## Crystals of space group P3m1 with their calculated shear modulus, elastic constant C33, volume per atom and elastic constant C12

For each of 10 crystals of space group P3m1, the table shows the shear modulus, elastic constant C33, volume per atom and elastic constant C12. These figures were computed with PET-OMat-S, using UPET 0.3.1.

```
crystal,shear modulus (GPa),C33 (GPa),volume per atom (Å³),C12 (GPa)
Cs3SbAsBr9,5,16,39.49,6.1
AlGa5SbAs5,34,122,24.77,36.8
Al6SbAs5,37,130,24.60,37.8
CoCu2AuSn4,28,132,19.65,71.3
Al4Ni2Ru2Mo,17,175,15.80,135.4
Hf3Al2W3C4,116,303,13.57,107.1
NbMoN,79,394,13.26,124.7
Ga6PN5,82,297,13.01,81.4
ScGa2N3,69,304,12.75,92.4
HfWCN,194,708,11.30,153.7
```

HfWCN has the highest shear modulus in the table, 194 GPa. The lowest shear modulus belongs to Cs3SbAsBr9, at 5 GPa. In most pairs of crystals, the one with the higher elastic constant C33 also has the higher shear modulus. Al4Ni2Ru2Mo and AlGa5SbAs5 go against this. Although Al4Ni2Ru2Mo has the higher elastic constant C33 of the two (175 GPa and 122 GPa), its shear modulus of 17 GPa is lower than the 34 GPa of AlGa5SbAs5. Of the crystals listed, 4 contain nitrogen. Their mean shear modulus is 106 GPa, while the remaining crystals average 40 GPa.